## Computed maximum shift of a host atom and defect formation energy for tantalum vacancies

The following table gives calculated values of maximum shift of a host atom and defect formation energy for 16 tantalum vacancies. The calculations were carried out in VASP at the PBEsol level.

```
crystal    crystal structure                                                                defect  max. shift of a host atom (Å)  defect formation energy (eV)
TaSbO5                  Amm2                                          Ta vacancy, cell of 27 atoms                            0.7                          17.8
NaLiTa2O6                 R3                            Ta vacancy (site 1 of 2), cell of 39 atoms                            0.8                          17.3
Ta3VO10                  P-4                            Ta vacancy (4-fold site), cell of 27 atoms                            1.0                          17.3
Hf2TaNbC4               P2/m                                          Ta vacancy, cell of 31 atoms                            0.1                           6.9
HfTaC2                  R-3m                                          Ta vacancy, cell of 31 atoms                            0.1                           6.2
HfTa2C3                P-3m1                            Ta vacancy (site 1 of 3), cell of 47 atoms                            0.1                           5.9
ScTaB4                  Pmmm                                          Ta vacancy, cell of 23 atoms                            0.0                           5.3
Ta2Nb3N5               P-6m2                                          Ta vacancy, cell of 39 atoms                            0.2                           3.9
TaNb2N3                  R32  Ta vacancy, −1% biaxial strain in the (0001) plane, cell of 23 atoms                            0.1                           3.8
Cs2TaBr6               Fm-3m                                          Ta vacancy, cell of 35 atoms                            0.4                           3.5
TiTa3Si8                C222                           Ta vacancy (10-fold site), cell of 23 atoms                            0.2                           3.2
TaNbN                   P3m1                                          Ta vacancy, cell of 26 atoms                            0.1                           2.8
Ta2NbRu3              P4/mmm                                          Ta vacancy, cell of 23 atoms                            0.1                           2.0
TaAl6W                P4/mmm                                          Ta vacancy, cell of 31 atoms                            0.1                           1.8
CaTaFe4                F-43m                                          Ta vacancy, cell of 23 atoms                            0.5                           1.6
BaTaO3      cubic perovskite                                          Ta vacancy, cell of 34 atoms                            0.2                           1.2
```

In the present set, the maximum shift of a host atom varies without any clear dependence on the defect formation energy. Of all the crystals listed, the Ta vacancy in TaSbO5 shows the highest defect formation energy (17.8 eV) and the Ta vacancy in BaTaO3 the lowest (1.2 eV).

The defects are neutral, and their energies refer to atoms exchanged with the pure elements.